### Mean nearest-neighbour distance, minimum direct gap and formation energy of crystals of four elements

Calculated values of mean nearest-neighbour distance, minimum direct gap and formation energy are given for 9 crystals of four elements. All calculations were carried out in SIESTA 5.4.2 at the LDA level.

\begin{tabular}{lrrr}
\hline
crystal & mean nearest-neighbour distance (Å) & minimum direct gap (eV) & formation energy (eV/atom) \\
\hline
Ca2YTaF12 (C222) & 2.07 & 4.441 & -4.07 \\
BaCaHf2O6 (Pmm2) & 2.14 & 3.774 & -3.83 \\
Sr2TiSnO6 (C2/m) & 2.06 & 2.978 & -3.17 \\
ZrTiPb2O6 (I4mm) & 2.06 & 2.480 & -2.82 \\
Hf2Zn2GeO8 (C2/m) & 1.96 & 2.801 & -2.70 \\
ZrHf3Se3S5 (Pm) & 2.54 & 0.279 & -1.69 \\
Cd4Hg2SeS5 (P3m1) & 2.52 & 0.289 & -0.56 \\
CsZn4AsP2 (P4/mmm) & 2.56 & 0.297 & -0.27 \\
Ga2Sb2As3P (Pm) & 2.45 & 0.825 & -0.05 \\
\hline
\end{tabular}

Crystals with a larger mean nearest-neighbour distance tend to have a smaller minimum direct gap. An exception to this tendency is Ca2YTaF12: its mean nearest-neighbour distance is larger than that of Hf2Zn2GeO8 (2.07 Å against 1.96 Å), yet its minimum direct gap is larger (4.441 eV against 2.801 eV). Likewise, a larger mean nearest-neighbour distance is obtained for BaCaHf2O6 than for ZrTiPb2O6 (2.14 Å against 2.06 Å), while the minimum direct gap of BaCaHf2O6, at 3.774 eV, is larger than the 2.480 eV computed for ZrTiPb2O6. Of all entries, CsZn4AsP2 has the largest mean nearest-neighbour distance, at 2.56 Å, and Hf2Zn2GeO8 the smallest, at 1.96 Å. Although the mean nearest-neighbour distance is almost equal for Ca2YTaF12 and ZrTiPb2O6, at 2.07 Å and 2.06 Å, the minimum direct gap differs markedly: 4.441 eV for Ca2YTaF12 against 2.480 eV for ZrTiPb2O6.